Calculated values of minimum direct gap and effective hole mass for crystals that contain fluorine

We calculate the minimum direct gap and effective hole mass of 8 crystals that contain fluorine with LDA in GPAW, and the table below gives the results. All structures have already been relaxed with rev-vdW-DF2, and we use them as they are.

```
crystal            minimum direct gap (eV)  hole mass (mₑ)
SiSnS2F2 (Pmn2_1)                      1.7            1.16
SiPbS2F2 (Pmn2_1)                      2.1            1.35
GeSnF4 (P4/nmm)                        2.7            1.64
BaGeF4 (P4/nmm)                        3.8            2.06
SrSnF4 (P4/nmm)                        3.5            2.17
GeF2 (P2_12_12_1)                      4.2            2.37
BaSn2PbF8 (C2/m)                       3.9            2.58
CdSnF4 (R-3m)                          3.1            2.71
```

Sorting the rows by effective hole mass shows that the minimum direct gap mostly grows along with it, so a larger effective hole mass tends to mean a larger minimum direct gap. CdSnF4 and BaGeF4 go against this tendency: CdSnF4 has the larger effective hole mass (2.71 mₑ against 2.06 mₑ), yet its minimum direct gap is smaller, 3.1 eV against 3.8 eV. SiSnS2F2 gives the smallest minimum direct gap we find in this table, 1.7 eV, while GeF2 gives the largest minimum direct gap, 4.2 eV.